## Films with (100) faces compared by density of states near the Fermi level and work function

Below are 11 films with (100) faces with their density of states near the Fermi level and work function, all calculated with r2SCAN using VASP. Before these calculations, the crystal structures were relaxed with PBE.

| crystal | crystal structure | film | DOS within 0.2 eV of the Fermi level (states/eV per atom) | work function (eV) |
|---|---|---|---|---|
| TiPd(100) | Pmma | 11.5 Å | 1.3 | 4.161 |
| NbMo2(100) | Fmmm | 4.8 Å | 1.2 | 3.621 |
| Zr3Si2(100) | P4/mbm | 10.7 Å | 0.9 | 3.522 |
| TiSi(100) | Cmmm | 5.5 Å | 0.8 | 3.976 |
| RuWN(100) | P4/nmm | 4.2 Å | 0.7 | 4.638 |
| Co2Cu4Ag(100) | C2/m | 5.3 Å | 0.6 | 4.583 |
| Al3In(100) | I4/mmm | 4.2 Å | 0.6 | 4.441 |
| PdBi2(100) | I4/mmm | 6.7 Å | 0.5 | 4.233 |
| CaCu2Si2(100) | I4/mmm | 8.1 Å | 0.4 | 4.170 |
| PdPtSi2(100) | Pmn2_1 | 5.4 Å | 0.4 | 4.753 |
| Si2GeSnC2(100) | I-4m2 | 7.0 Å | 0.2 | 4.601 |

At 4.753 eV, the work function of PdPtSi2(100) is the largest. At 3.522 eV, that of Zr3Si2(100) is the smallest. Where the density of states near the Fermi level is higher, the work function tends to be smaller. RuWN(100) breaks this tendency: its density of states near the Fermi level is higher than that of CaCu2Si2(100) (0.7 states/eV per atom against 0.4 states/eV per atom), yet its work function is larger (4.638 eV against 4.170 eV).